**Crystals of three elements: electronic permittivity, bulk modulus and transverse speed of sound**

Table below has 9 crystals of three elements. Columns: electronic permittivity, bulk modulus and transverse speed of sound. All values calculated with PBEsol in the unnamed code.

| crystal | structure | electronic relative permittivity | bulk modulus (GPa) | transverse speed of sound (km/s) |
|---|---|---|---|---|
| Ba4ClF7 | Pm | 2.6 | 29 | 1.39 |
| BPO4 | I-4 | 2.6 | 57 | 4.66 |
| CsSrI3 | cubic perovskite | 3.3 | 15 | 1.29 |
| Si2N2O | Cmc2_1 | 3.4 | 125 | 5.78 |
| Y3InO6 | Pc | 4.5 | 157 | 3.28 |
| YInO3 | R3c | 4.5 | 150 | 3.03 |
| ScInN2 | Fd-3m | 9.2 | 196 | 4.09 |
| Sc3In2N5 | C2/m | 9.3 | 198 | 4.43 |
| AlGa2P3 | I-4m2 | 9.8 | 86 | 3.77 |

4 crystals contain oxygen. Their mean electronic permittivity is 3.8. The others average 6.8. Where the electronic permittivity is higher, the bulk modulus is mostly higher as well. One case that does not fit: AlGa2P3 against Y3InO6. The electronic permittivity of AlGa2P3 is higher (9.8 against 4.5). Its bulk modulus is lower (86 GPa against 157 GPa).